**Point defects in crystals that contain selenium compared by change in volume per atom and distance to the site's neighbours**

Here we collect calculated values of the change in volume per atom and distance to the site's neighbours for 19 point defects in crystals that contain selenium. Every value comes from LDA calculations run in CP2K.

| crystal | crystal structure | defect | change in volume (%) | mean distance to neighbours (Å) |
|---|---|---|---|---|
| Sb4Te5Se | C2/m | 25% Si | −4.91 | 2.818 |
| CdHgTeSe | P3m1 | 11.1% Cl | 1.21 | 2.863 |
| TeSe | P3_221 | Sb-doped, +1.6% biaxial strain in the (0001) plane, cell of 24 atoms | −0.28 | 2.910 |
| ZrSnSe3S | P3m1 | 16.7% Sb, +2.4% biaxial strain in the (0001) plane | −0.52 | 3.004 |
| Cu2HgSiSe4 | I-4 | In-doped, cell of 32 atoms | 1.94 | 2.566 |
| Mg2Zn2SeS3 | P3m1 | 16.7% Sb, +1.6% biaxial strain in the (0001) plane | 4.00 | 2.674 |
| InCuSe2 | I-42d | 12.5% Cd | −0.31 | 2.606 |
| ZrSe2 | CdI2 type | In-doped, cell of 27 atoms | 0.76 | 2.738 |
| GaSe | P6_3mc | 12.5% Si | −0.30 | 2.380 |
| CdHg2Te2Se | P3m1 | As-doped, cell of 24 atoms | −0.81 | 2.563 |
| HgSe | zinc blende | 12.5% Al | −1.12 | 2.455 |
| Mo2Te3Se | Pmm2 | Br-doped, cell of 24 atoms | −0.82 | 2.580 |
| SnSeS | P6_3mc | 12.5% Cl | −0.21 | 2.750 |
| BiSe | P-3m1 | 4.17% Sb | −0.39 | 2.906 |
| Cd3TeSe2 | P3m1 | As-doped, cell of 54 atoms | −0.22 | 2.539 |
| ZnCdTeSe | Pmm2 | 25% Bi | 3.32 | 2.692 |
| MoSeS | P-6m2 | 12.5% P | −1.15 | 2.414 |
| Zn3SeS2 | P3m1 | 25% N | −4.50 | 2.254 |
| BiSb3Se6 | R3m | 16.7% P | −4.38 | 2.703 |

The distance to the site's neighbours ranges from 2.254 Å for Zn3SeS2 with 25% N up to 3.004 Å for ZrSnSe3S with 16.7% Sb. Knowing the change in volume per atom of a crystal here tells us little about its distance to the site's neighbours.